# Band gap, effective electron mass and effective hole mass across crystals of three elements

For 12 crystals of three elements, band gap, effective electron mass and effective hole mass were calculated with TPSS using Quantum ESPRESSO. The results are tabulated below. The calculations use structures relaxed with r2SCAN.

| crystal | structure | band gap (eV) | electron mass (mₑ) | hole mass (mₑ) |
|---|---|---|---|---|
| ZnBe2F6 | C222 | 6.566 | 0.80 | 3.7 |
| Ca4IBr7 | Cm | 4.277 | 0.75 | 1.6 |
| YTaO4 | P2/c | 4.234 | 1.75 | 1.9 |
| LaTaO4 | P2/c | 4.119 | 1.62 | 1.9 |
| NaCaBr3 | cubic perovskite | 3.471 | 0.44 | 1.4 |
| RbKH2 | P4/mmm | 3.312 | 0.54 | 1.0 |
| HfTi3O8 | Pmmm | 2.063 | 0.96 | 2.3 |
| ScAlO3 | cubic perovskite | 1.655 | 0.60 | 0.7 |
| BaMoS4 | I4_1/a | 1.218 | 1.21 | 1.3 |
| KTaS3 | R3m | 0.679 | 0.48 | 0.7 |
| ZnHgS2 | P6_3mc | 0.560 | 0.08 | 0.2 |
| Al3P2N | P3m1 | 0.358 | 0.19 | 0.4 |

The band gap ranges from 0.358 eV for Al3P2N to 6.566 eV for ZnBe2F6. In most cases, the band gap increases as the effective hole mass does. One exception is HfTi3O8 compared with Ca4IBr7: its effective hole mass is larger (2.3 mₑ against 1.6 mₑ), but its band gap is smaller (2.063 eV against 4.277 eV). The 3 crystals that contain sulfur have a mean band gap of 0.819 eV, the others one of 3.339 eV.